### Computed maximum zone-centre phonon frequency without LO shift, volume per atom and formation energy across crystals that contain gallium

This table holds calculated maximum zone-centre phonon frequency without LO shift, volume per atom and formation energy for 8 crystals that contain gallium. The method was MACE-MPA-0, and the program was MACE.

```json
[
  {"crystal": "La2GaInO6", "structure": "P4/mmm", "max. phonon at Γ, no LO shift (cm⁻¹)": 786.7, "volume per atom (Å³)": 13.225, "formation energy (eV/atom)": -2.55},
  {"crystal": "Ga6Sb2P3N", "structure": "P3m1", "max. phonon at Γ, no LO shift (cm⁻¹)": 524.8, "volume per atom (Å³)": 21.884, "formation energy (eV/atom)": -0.15},
  {"crystal": "AlGaIn2O4", "structure": "P-6m2", "max. phonon at Γ, no LO shift (cm⁻¹)": 585.5, "volume per atom (Å³)": 12.967, "formation energy (eV/atom)": -1.86},
  {"crystal": "Al2GaN3", "structure": "Immm", "max. phonon at Γ, no LO shift (cm⁻¹)": 630.0, "volume per atom (Å³)": 8.849, "formation energy (eV/atom)": -0.82},
  {"crystal": "AlGa4P5", "structure": "R3m", "max. phonon at Γ, no LO shift (cm⁻¹)": 427.1, "volume per atom (Å³)": 20.864, "formation energy (eV/atom)": -0.47},
  {"crystal": "Al2GaIn3O9", "structure": "P-3m1", "max. phonon at Γ, no LO shift (cm⁻¹)": 791.1, "volume per atom (Å³)": 11.006, "formation energy (eV/atom)": -1.79},
  {"crystal": "GaInSbAs", "structure": "P222_1", "max. phonon at Γ, no LO shift (cm⁻¹)": 212.6, "volume per atom (Å³)": 29.827, "formation energy (eV/atom)": -0.19},
  {"crystal": "GaIn2Bi2P", "structure": "I-4m2", "max. phonon at Γ, no LO shift (cm⁻¹)": 257.6, "volume per atom (Å³)": 32.673, "formation energy (eV/atom)": -0.03}
]
```

In most cases, where the maximum zone-centre phonon frequency without LO shift is higher, the volume per atom is smaller. Compare La2GaInO6 and AlGaIn2O4. La2GaInO6 has the higher maximum zone-centre phonon frequency without LO shift, 786.7 cm⁻¹ against 585.5 cm⁻¹. Its volume per atom, 13.225 Å³, is still larger than the 12.967 Å³ of AlGaIn2O4. Of all entries, Al2GaIn3O9 shows the highest maximum zone-centre phonon frequency without LO shift, 791.1 cm⁻¹. At the other end is GaInSbAs, with 212.6 cm⁻¹.